## Outward shift of the neighbours, maximum shift of a host atom and defect formation energy of point defects in crystals that contain gallium, calculated values

The table lists 9 point defects in crystals that contain gallium. For each, the outward shift of the neighbours, maximum shift of a host atom and defect formation energy come from PET-OMat-S calculations run in UPET.

```json
[
  {"crystal": "GaAuO2", "crystal structure": "P6_3/mmc", "defect": "Au vacancy, cell of 31 atoms", "mean outward shift of neighbours (Å)": 0.057, "max. shift of a host atom (Å)": 0.06, "defect formation energy (eV)": 0.0},
  {"crystal": "GaIn2SbAs2", "crystal structure": "P-3m1", "defect": "As vacancy, −0.8% biaxial strain in the (0001) plane, cell of 23 atoms", "mean outward shift of neighbours (Å)": -0.115, "max. shift of a host atom (Å)": 1.20, "defect formation energy (eV)": 0.1},
  {"crystal": "Ga3SbS4", "crystal structure": "I4/mmm", "defect": "S vacancy (next to 5 Ga and 1 Sb), cell of 31 atoms", "mean outward shift of neighbours (Å)": -0.561, "max. shift of a host atom (Å)": 2.57, "defect formation energy (eV)": 0.5},
  {"crystal": "GaAlAs2", "crystal structure": "P3m1", "defect": "Al vacancy (site 1 of 2), +2.4% biaxial strain in the (0001) plane, cell of 31 atoms", "mean outward shift of neighbours (Å)": -0.045, "max. shift of a host atom (Å)": 0.20, "defect formation energy (eV)": 3.6},
  {"crystal": "Al2Ga3P5", "crystal structure": "R3m", "defect": "Al vacancy (site 2 of 2), cell of 29 atoms", "mean outward shift of neighbours (Å)": -0.092, "max. shift of a host atom (Å)": 0.18, "defect formation energy (eV)": 4.8},
  {"crystal": "Al7GaN8", "crystal structure": "Pm", "defect": "N vacancy (site 1 of 8), cell of 31 atoms", "mean outward shift of neighbours (Å)": -0.002, "max. shift of a host atom (Å)": 0.02, "defect formation energy (eV)": 4.7},
  {"crystal": "AlGa2As2P", "crystal structure": "I-4m2", "defect": "Al vacancy, +2% biaxial strain in the (001) plane, cell of 29 atoms", "mean outward shift of neighbours (Å)": -0.187, "max. shift of a host atom (Å)": 0.19, "defect formation energy (eV)": 3.8},
  {"crystal": "AlGa3In2N6", "crystal structure": "Pm", "defect": "In-on-Ga antisite (site 1 of 3), cell of 24 atoms", "mean outward shift of neighbours (Å)": 0.133, "max. shift of a host atom (Å)": 0.14, "defect formation energy (eV)": 1.3},
  {"crystal": "Al3Ga2Sb2As3", "crystal structure": "R3m", "defect": "Al-on-Sb antisite (next to 3 Al and 1 Ga), cell of 30 atoms", "mean outward shift of neighbours (Å)": -0.091, "max. shift of a host atom (Å)": 0.12, "defect formation energy (eV)": 1.8}
]
```

The S vacancy in Ga3SbS4 has the largest maximum shift of a host atom in the table (2.57 Å). The smallest maximum shift of a host atom belongs to the N vacancy in Al7GaN8 (0.02 Å). Crystals with a larger maximum shift of a host atom mostly have a smaller outward shift of the neighbours, though not without exceptions. Compare the Al vacancy in GaAlAs2 with the Al vacancy in Al2Ga3P5: maximum shift of a host atom 0.20 Å against 0.18 Å, outward shift of the neighbours -0.045 Å against -0.092 Å. The maximum shift of a host atom of the Al vacancy in GaAlAs2 is larger, and still its outward shift of the neighbours is larger. Split the table by whether the crystals contain antimony: the 3 that do average 1.30 Å in maximum shift of a host atom, the others 0.13 Å.

The energies given are for neutral defects, and the atoms added or removed are exchanged with the pure elements.